Calculated with PBEsol in Quantum ESPRESSO, the defect formation energy and maximum gap near the Fermi level of 11 point defects in crystals that contain antimony are set out below.

| crystal | crystal structure | defect | defect formation energy (eV) | max. gap near the Fermi level (eV) |
|---|---|---|---|---|
| InSbTe2Se | – | Te vacancy (next to 3 Sb), sheet, cell of 34 atoms | 1.32 | 0.2 |
| AlInSbP | Pmm2 | P-on-Al antisite, cell of 32 atoms | 1.84 | 0.3 |
| NaSbTeSe | R3m | Se-on-Sb antisite, cell of 28 atoms | 1.71 | 0.3 |
| Bi2Sb2Te3Se3 | – | Se vacancy (site 2 of 3), sheet, cell of 19 atoms | 1.41 | 0.4 |
| Sb2TeSeS | – | Te vacancy (6-fold site), sheet, cell of 19 atoms | 1.45 | 0.4 |
| Li3Sb | P6_3/mmc | Sb interstitial, +2.4% biaxial strain in the (0001) plane, cell of 25 atoms | 0.78 | 0.4 |
| Ga3SbP2 | I-4m2 | Sb-on-P antisite, cell of 30 atoms | 0.62 | 0.5 |
| NaBeSb | P6_3/mmc | Sb-on-Be antisite, −1.6% biaxial strain in the (0001) plane, cell of 24 atoms | 1.58 | 0.6 |
| Sr2Ca2Sb2O | Imm2 | Sr-on-Ca antisite (14-fold site), cell of 35 atoms | 0.28 | 0.8 |
| Al4Sb3As | Cm | Sb-on-As antisite, cell of 32 atoms | 0.47 | 0.9 |
| Cs2SbCl6 | I4_1/amd | Cs vacancy, cell of 35 atoms | 4.03 | 2.9 |

No clear pattern links the defect formation energy to the maximum gap near the Fermi level in these data. At 4.03 eV, the defect formation energy of the Cs vacancy in Cs2SbCl6 is the highest in the table. The defect formation energy of the Sr-on-Ca antisite in Sr2Ca2Sb2O, at 0.28 eV, is the lowest. The defects are neutral, and their energies are for atoms exchanged with the pure elements.